### Minimum optical phonon frequency and density of crystals of space group C2/m that contain oxygen

This section treats 11 crystals of space group C2/m that contain oxygen. The table gives their minimum optical phonon frequency and density, each computed with PBEsol in the unnamed code.

| crystal | min. optical phonon at Γ (cm⁻¹) | density (g/cm³) |
|---|---|---|
| SrCa4O5 | 130 | 3.83 |
| Si3CO8 | -418 | 4.05 |
| ZrSiO4 | -96 | 4.19 |
| Ca2Ge3O8 | 138 | 4.67 |
| Nb4Cu2O11 | -38 | 4.82 |
| MgZnO2 | 126 | 5.30 |
| SnO2 | 84 | 5.91 |
| LuNbO4 | 43 | 6.27 |
| AlWO4 | 156 | 7.68 |
| WPb2O5 | 25 | 8.08 |
| Mg2ZnHg3O6 | 79 | 8.45 |

The minimum optical phonon frequency spans a range from -418 cm⁻¹ for Si3CO8 to 156 cm⁻¹ for AlWO4. We find no clear connection between the density and the minimum optical phonon frequency of these crystals. A minus sign in front of a phonon frequency marks it as imaginary. The structure that yields it does not remain stable in this form.